Calculations with SevenNet-l3i5 in SevenNet provide the Young's modulus, mean nearest-neighbour distance and bulk modulus of the 9 crystals of space group Pm that contain oxygen gathered in the table below.

```json
[
  {"crystal": "La8SeS7O4", "Young's modulus (GPa)": 65.52, "mean nearest-neighbour distance (Å)": 2.589, "bulk modulus (GPa)": 55.87},
  {"crystal": "La2YAlO6", "Young's modulus (GPa)": 73.69, "mean nearest-neighbour distance (Å)": 2.053, "bulk modulus (GPa)": 77.76},
  {"crystal": "MgZnCdCuO4", "Young's modulus (GPa)": 69.99, "mean nearest-neighbour distance (Å)": 2.011, "bulk modulus (GPa)": 101.78},
  {"crystal": "MgCd3Sn2O8", "Young's modulus (GPa)": 120.68, "mean nearest-neighbour distance (Å)": 2.142, "bulk modulus (GPa)": 135.08},
  {"crystal": "ZrHf2SnO8", "Young's modulus (GPa)": 155.53, "mean nearest-neighbour distance (Å)": 2.066, "bulk modulus (GPa)": 140.44},
  {"crystal": "ScZn2GaIn2O8", "Young's modulus (GPa)": 141.33, "mean nearest-neighbour distance (Å)": 2.021, "bulk modulus (GPa)": 146.12},
  {"crystal": "Zn6Al3GaO12", "Young's modulus (GPa)": 134.10, "mean nearest-neighbour distance (Å)": 1.952, "bulk modulus (GPa)": 164.37},
  {"crystal": "ScZn2Al2InO8", "Young's modulus (GPa)": 164.93, "mean nearest-neighbour distance (Å)": 1.955, "bulk modulus (GPa)": 165.93},
  {"crystal": "ZrGeSn2O8", "Young's modulus (GPa)": 227.86, "mean nearest-neighbour distance (Å)": 2.018, "bulk modulus (GPa)": 185.09}
]
```

Comparing the bulk modulus with the mean nearest-neighbour distance, one finds that a higher bulk modulus goes with a smaller mean nearest-neighbour distance in most of the table. The tendency does not hold everywhere. Compared with La2YAlO6, MgCd3Sn2O8 has the higher bulk modulus (135.08 GPa against 77.76 GPa) but a mean nearest-neighbour distance that is larger, 2.142 Å against 2.053 Å. The tendency is broken as well by ZrHf2SnO8 and MgZnCdCuO4. Of the two, ZrHf2SnO8 has the higher bulk modulus (140.44 GPa against 101.78 GPa), whereas its mean nearest-neighbour distance is larger: 2.066 Å for ZrHf2SnO8 and 2.011 Å for MgZnCdCuO4. Of the crystals listed, La8SeS7O4 has the largest mean nearest-neighbour distance, 2.589 Å, and Zn6Al3GaO12 the smallest, at 1.952 Å.